The table below lists the minimum direct gap, volume per atom and minimum optical phonon frequency of 12 crystals that contain phosphorus, calculated with r2SCAN in VASP 6.6.1.

| crystal | minimum direct gap (eV) | volume per atom (Å³) | min. optical phonon at Γ (cm⁻¹) |
|---|---|---|---|
| Al5SbAs2P2 (Imm2) | 1.3 | 23.07 | 66.1 |
| KMgP (P4/nmm) | 2.4 | 24.87 | 108.5 |
| Ga4AsP3 (P-4m2) | 1.8 | 20.83 | 91.4 |
| MgSiAsP (I2_12_12_1) | 1.6 | 22.02 | 104.0 |
| SrPbPBr (Pmm2) | 1.4 | 41.94 | −26.5 |
| Al2GaP3 (P3m1) | 2.5 | 20.41 | 87.4 |
| In4AsP3 (Pmm2) | 0.8 | 26.39 | 55.8 |
| SiSnP2 (P3m1) | 1.4 | 26.79 | 75.1 |
| In4AsP3 (P-4m2) | 0.8 | 26.40 | 53.1 |
| Al4Sb2AsP (P3m1) | 0.7 | 25.43 | 45.6 |
| Mg4PBr5 (P-62m) | 2.8 | 28.16 | 47.1 |
| In6As5P (P3m1) | 0.2 | 28.00 | 29.0 |

Crystals with a higher minimum optical phonon frequency tend to have a smaller volume per atom. An exception is KMgP: its minimum optical phonon frequency (108.5 cm⁻¹) is higher than that of Al2GaP3 (87.4 cm⁻¹), yet its volume per atom (24.87 Å³) is larger than that of Al2GaP3 (20.41 Å³).

The trend is also broken by SiSnP2 relative to Al4Sb2AsP: despite a higher minimum optical phonon frequency (75.1 cm⁻¹ versus 45.6 cm⁻¹), SiSnP2 shows a volume per atom of 26.79 Å³, which is larger than the 25.43 Å³ of Al4Sb2AsP. The minimum optical phonon frequency ranges from −26.5 cm⁻¹ for SrPbPBr to 108.5 cm⁻¹ for KMgP. Those 3 crystals that contain magnesium show a mean minimum optical phonon frequency of 86.5 cm⁻¹, whereas the others show 53.0 cm⁻¹.

Negative entries in the table of phonon frequencies are to be read as imaginary frequencies, and their presence shows that the structure in question is not stable as given. Calculations of this kind do not establish whether all of these crystals can be made, and some of them exist only on paper.